### Table: mean nearest-neighbour distance and density for crystals of two elements

The table lists mean nearest-neighbour distance and density for 10 crystals of two elements, calculated with PBEsol in Quantum ESPRESSO.

\begin{tabular}{lrr}
\hline
crystal & mean nearest-neighbour distance (Å) & density (g/cm³) \\
\hline
Na3Sb (I4/mmm) & 3.228 & 3.06 \\
Si3Ge (P2/m) & 2.356 & 3.16 \\
SrH2 (Pnma) & 2.447 & 3.48 \\
Si7Sn9 (P3m1) & 2.570 & 4.75 \\
GaSb (zinc blende) & 2.644 & 5.59 \\
Ga2Te3 (Imm2) & 2.601 & 5.70 \\
GeO2 (fluorite) & 2.068 & 6.38 \\
ZrTe2 (C2/m) & 2.879 & 6.72 \\
ScAg4 (I4/m) & 2.883 & 9.21 \\
Mo8N5 (P-4m2) & 2.089 & 9.50 \\
\hline
\end{tabular}

Knowing the mean nearest-neighbour distance of a crystal here says little about its density. At the top in density stands Mo8N5 with 9.50 g/cm³, at the bottom Na3Sb with 3.06 g/cm³.